The table below lists the gap between filled and empty levels and maximum atomic spin moment of 20 point defects in crystals that contain oxygen, calculated with HSE06 in VASP. The structures used here come from an earlier relaxation with r2SCAN.

```
crystal	crystal structure	defect	gap between filled and empty levels (eV)	max. spin moment of an atom (μB)
Mg2ZnO3	P-3m1	Cu-doped, cell of 54 atoms	2.281	0.748
BeO	wurtzite	P-doped, cell of 72 atoms	0.000	0.346
SnO2	rutile	6.25% As	0.924	0.416
TiNiO3	R-3	Nb-doped, cell of 40 atoms	0.000	1.709
CaO	rock salt	6.25% Ge	0.351	0.723
CaSnO3	R-3	25% Ga	0.059	0.198
BaSnO3	cubic perovskite	Fe-doped, cell of 40 atoms	0.000	3.849
MgO	rock salt	Co-doped, cell of 54 atoms	3.663	2.685
PbO2	Pbcn	In-doped, cell of 24 atoms	0.480	0.443
TiCd2SnO6	R3	Ti vacancy, cell of 39 atoms	0.395	0.675
BiFeO3	R3c	Li-doped, cell of 40 atoms	0.000	4.123
KTaO3	cubic perovskite	16.7% N	0.000	0.613
Ga2O3	C2/m	8.33% Ni	2.279	0.884
LiNbO3	R3c	Si-doped, cell of 40 atoms	0.587	0.417
SiO2	P4_12_12	6.25% Au	1.238	0.316
MgZnO2	Cm	Cu-doped, cell of 32 atoms	2.895	0.773
WO3	P4/nmm	Si-doped, cell of 32 atoms	0.544	1.190
MnNiHO3	Cmc2_1	Ni vacancy, cell of 23 atoms	0.671	3.701
MgZn5O6	C222	Zn vacancy (site 3 of 3), cell of 23 atoms	0.767	0.423
LiLa2FeO6	R-3	Li interstitial, cell of 41 atoms	1.900	2.793
```

In this table, the maximum atomic spin moment and the gap between filled and empty levels show no clear relation.